**Crystals of space group R3m compared by density of states at the Fermi level and lattice parameter a**

This entry collects calculated values of the density of states at the Fermi level and lattice parameter a for 7 crystals of space group R3m. All calculations were carried out in CP2K at the PBE level.

| crystal | DOS at the Fermi level (states/eV per atom) | a (Å) |
|---|---|---|
| Al4SnC2 | 0.206 | 3.26 |
| Si2GeC | 0.207 | 3.45 |
| GaInCuO4 | 0.059 | 3.46 |
| Sn3C | 0.407 | 3.51 |
| In2PN | 0.142 | 3.89 |
| In2SbP | 0.053 | 4.47 |
| GaInSb2 | 0.018 | 4.56 |

The highest density of states at the Fermi level in the table belongs to Sn3C (0.407 states/eV per atom), the lowest to GaInSb2 (0.018 states/eV per atom). In general, a higher density of states at the Fermi level goes together with a smaller lattice parameter a in this set, although the relation is not strict. One departure from this pattern concerns Sn3C and Al4SnC2. The density of states at the Fermi level of Sn3C is higher (0.407 states/eV per atom against 0.206 states/eV per atom), while its lattice parameter a is larger (3.51 Å against 3.26 Å). For the subset of 4 crystals that contain indium, the average density of states at the Fermi level amounts to 0.068 states/eV per atom, whereas the other crystals give an average of 0.273 states/eV per atom.